## Crystals of two elements: effective electron mass and minimum direct gap

Collected here are 6 crystals of two elements together with their effective electron mass and minimum direct gap, as calculated in VASP with r2SCAN-L. The calculations use crystal structures that had already been relaxed with another method, HSE06+D3. The column with the mean atomic mass comes from the formula of each crystal, not from the calculations.

| crystal | structure | electron mass (mₑ) | mean atomic mass (u) | minimum direct gap (eV) |
|---|---|---|---|---|
| CS2 | P4_2/mnm | 1.81 | 25.4 | 3.213 |
| Se2C | P4_2/mnm | 1.40 | 56.7 | 2.558 |
| CO2 | Pbcn | 0.74 | 14.7 | 6.843 |
| CO2 | Pa-3 | 0.74 | 14.7 | 7.040 |
| CO2 | P4_2/mnm | 0.73 | 14.7 | 7.177 |
| SiS2 | CdI2 type | 0.41 | 30.7 | 2.234 |

The mean atomic mass and the minimum direct gap largely run against each other: a higher mean atomic mass usually comes with a smaller minimum direct gap. Not every pair fits, however. Compared with SiS2, Se2C has the higher mean atomic mass, 56.7 u against 30.7 u, and still its minimum direct gap of 2.558 eV is larger than the 2.234 eV of SiS2. The minimum direct gap ranges from 2.234 eV for SiS2 up to 7.177 eV for CO2 (P4_2/mnm).